# Minimum optical phonon frequency, band gap, static permittivity and electronic permittivity of crystals of space group R-3 that contain fluorine

In the table below, 6 crystals of space group R-3 that contain fluorine are listed together with their minimum optical phonon frequency, band gap, static permittivity and electronic permittivity, which were calculated with PBEsol using the unnamed code.

| crystal | min. optical phonon at Γ (cm⁻¹) | band gap (eV) | static relative permittivity | electronic relative permittivity |
|---|---|---|---|---|
| NbGaF6 | 12 | 3.25 | 12.5 | 2.2 |
| RbBiF6 | 58 | 3.14 | 6.7 | 2.3 |
| RbSbF6 | 52 | 5.10 | 6.1 | 2.1 |
| RbPF6 | 27 | 7.26 | 5.6 | 1.9 |
| CdPtF6 | 110 | 2.20 | 5.5 | 3.1 |
| MgHfF6 | 25 | 7.58 | 5.4 | 2.0 |

The highest minimum optical phonon frequency in the table is found for CdPtF6 (110 cm⁻¹), the lowest for NbGaF6 (12 cm⁻¹). Crystals with a higher minimum optical phonon frequency mostly have a smaller band gap. RbPF6 and NbGaF6 run against this tendency. Although RbPF6 has the higher minimum optical phonon frequency (27 cm⁻¹, compared with 12 cm⁻¹ for NbGaF6), its band gap of 7.26 eV is larger than the 3.25 eV of NbGaF6.